Calculations with LDA in VASP gave volume per atom and density for 15 crystals of space group R-3m. The table collects the results. Mean atomic masses come from the chemical formula alone.

| crystal | mean atomic mass (u) | volume per atom (Å³) | density (g/cm³) |
|---|---|---|---|
| ZnAu | 131 | 15.21 | 14.319 |
| SrAu4P2 | 134 | 18.80 | 11.828 |
| TaVC2 | 64 | 9.76 | 10.886 |
| YTlTe2 | 137 | 31.84 | 7.151 |
| MgAg | 66 | 17.38 | 6.315 |
| As | 75 | 20.53 | 6.059 |
| ZrTiO4 | 34 | 9.77 | 5.751 |
| ZrSiO4 | 31 | 9.18 | 5.527 |
| RbCd4P3 | 79 | 23.69 | 5.503 |
| NaCd4P3 | 71 | 21.36 | 5.496 |
| MgZnO2 | 30 | 9.22 | 5.480 |
| TiMoSi2 | 50 | 15.24 | 5.449 |
| KCd4P3 | 73 | 22.92 | 5.268 |
| Ga4Ge | 70 | 22.23 | 5.250 |
| Ge3SnSe2S6 | 57 | 20.33 | 4.675 |

In most pairs of crystals, the one with the larger volume per atom also has the higher mean atomic mass. One exception is Ga4Ge. Its volume per atom of 22.23 Å³ exceeds the 15.21 Å³ of ZnAu. Its mean atomic mass, 70 u, is nevertheless lower than the 131 u of ZnAu. Compare ZnAu and TiMoSi2. Their volume per atom is almost equal: 15.21 Å³ and 15.24 Å³. Their mean atomic mass is not: 131 u and 50 u. LDA typically underestimates volumes by a small amount. Densities are correspondingly overestimated.